## Computed Fermi velocity and mean nearest-neighbour distance across crystals of three elements

For 8 crystals of three elements, the table gives the Fermi velocity and mean nearest-neighbour distance. These are calculated values, obtained with PBEsol in the unnamed plane-wave code.

```
crystal,structure,mean Fermi velocity (×10⁵ m/s),mean nearest-neighbour distance (Å)
TiWC2,P-4m2,4.8,2.009
TiCrC2,R-3m,2.9,2.057
TiTaN,P3m1,3.8,2.107
NbWC2,P-6m2,3.7,2.204
Nb2SiC,R-3m,4.9,2.313
Ni2AgSn,Heusler,6.4,2.636
FeRu2Sn,Heusler,3.6,2.662
TiTaW2,P2/m,3.9,2.734
```

The largest mean nearest-neighbour distance in the table belongs to TiTaW2, at 2.734 Å. At the other end, TiWC2 has the smallest mean nearest-neighbour distance, at 2.009 Å. The Fermi velocity does not appear to depend in any clear way on the mean nearest-neighbour distance for these crystals. Ni2AgSn and FeRu2Sn are almost equal in mean nearest-neighbour distance, at 2.636 Å and 2.662 Å. In Fermi velocity they are clearly apart, at 6.4 ×10⁵ m/s and 3.6 ×10⁵ m/s.